For 6 crystals of space group Fm-3m that contain oxygen, the following table gives the minimum direct gaps as calculated with RPBE in ABINIT. The calculations start from crystal structures relaxed with PBE. Unlike the other values, the mean atomic mass follows from the formula and requires no calculation.

```
crystal    minimum direct gap (eV)  mean atomic mass (u)
TaPb2BiO6                    1.181                    90
HfTiPb2O6                    2.655                    74
ScTaPb2O6                    2.746                    74
Ba2HfTiO6                    2.443                    60
Sr2HfTiO6                    2.576                    50
Mg2HfTiO6                    1.337                    37
```

We find no clear connection between the minimum direct gap and the mean atomic mass of these crystals. ScTaPb2O6 has the largest minimum direct gap in the table, 2.746 eV, and TaPb2BiO6 has the smallest, 1.181 eV.